## Films with (001) faces that contain oxygen: band gap and electron affinity

This section collects band gap and electron affinity for 9 films with (001) faces that contain oxygen. All values are my own rSCAN results from VASP 6.6.1. All structures used here had first been relaxed with PBEsol.

```
crystal	crystal structure	film	band gap (eV)	electron affinity (eV)
Ca2MgO3(001)	–	14 Å, Mg at the surface	3.5	2.4
TaNO(001)	P2_1/c	7.7 Å	2.2	5.1
CaO(001)	–	14 Å, Ca at the surface	3.4	0.9
TiSiO4(001)	P2_1	4.8 Å	1.2	5.3
GeO2(001)	rutile	7.2 Å	1.1	6.3
TiO2(001)	Pnma	13.5 Å	3.0	4.0
Sc2SnO5(001)	–	10 Å, O at the surface	3.9	1.8
SrCa2O3(001)	–	14 Å, Sr at the surface	2.3	0.8
Sc2SnSe2O3(001)	–	10 Å, Se at the surface	0.2	5.5
```

Of all entries, GeO2(001) shows the largest electron affinity (6.3 eV) and SrCa2O3(001) the smallest (0.8 eV). I see a general tendency for the band gap to decrease as the electron affinity increases. Ca2MgO3(001) and SrCa2O3(001) go against this: Ca2MgO3(001) has the larger electron affinity of the two (2.4 eV against 0.8 eV), yet its band gap is larger (3.5 eV against 2.3 eV). I find a mean electron affinity of 1.4 eV for the 3 crystals that contain calcium and of 4.7 eV for the remainder.